Calculated maximum atomic spin moment and gap between filled and empty levels of point defects in crystals that contain oxygen

Each of the 14 point defects in crystals that contain oxygen in the table was calculated with PBEsol+SOC using VASP, and the columns give their maximum atomic spin moment and gap between filled and empty levels. The crystal structures used here had been relaxed beforehand with HSE06.

| crystal | crystal structure | defect | max. spin moment of an atom (μB) | gap between filled and empty levels (eV) |
|---|---|---|---|---|
| MgWO4 | P2/c | 25% Cu | 0.611 | 0.000 |
| SnO2 | P4_2/mnm | As-doped, cell of 24 atoms | 0.346 | 0.000 |
| LiTaO3 | R3c | 25% Ga | 0.522 | 0.058 |
| YTaO4 | C2/c | Mo-doped, cell of 24 atoms | 0.743 | 0.185 |
| In2O3 | R-3c | 25% Cu | 0.876 | 0.237 |
| LaVO4 | P2_1/c | Hf-doped, cell of 24 atoms | 0.497 | 0.423 |
| HfSiO4 | I4_1/amd | 25% V | 0.999 | 0.479 |
| CaMoO4 | I4_1/a | P-doped, cell of 24 atoms | 0.294 | 0.486 |
| Ta2O5 | Pmmn | 25% Cr | 0.971 | 0.589 |
| PbTiO3 | P4mm | 25% V | 0.889 | 0.624 |
| LiH3C3N3ClO3 | R3m | H vacancy, cell of 27 atoms | 0.398 | 0.755 |
| ZnSiO3 | R3m | 4.76% N | 0.491 | 0.781 |
| Al2O3 | R-3c | Fe-doped, cell of 40 atoms | 3.991 | 0.892 |
| MgO2 | Pa-3 | Bi-doped, cell of 48 atoms | 0.388 | 1.042 |

No clear trend links the maximum atomic spin moment to the gap between filled and empty levels among the entries listed.